The table lists the mean nearest-neighbour distance and basal-plane Drude plasma energy of 8 crystals of space group R3m, calculated with r2SCAN in the unnamed plane-wave code.

```
crystal  mean nearest-neighbour distance (Å)  basal-plane Drude plasma energy (eV)
BaNiCu2                                 2.56                                   5.4
Ti2InN                                  2.31                                   3.7
Ti2AlN                                  2.26                                   4.3
Ti2GaN                                  2.25                                   4.2
HfTiCN                                  2.20                                   6.2
VWCO                                    2.07                                   6.2
TiVC                                    2.04                                   4.1
MoGeC2                                  1.99                                   3.5
```

Along the series Ti2AlN 4.3 eV, Ti2GaN 4.2 eV, Ti2InN 3.7 eV, where one element moves down its group, the basal-plane Drude plasma energy falls at every step. The basal-plane Drude plasma energy does not follow the mean nearest-neighbour distance in any clear way here.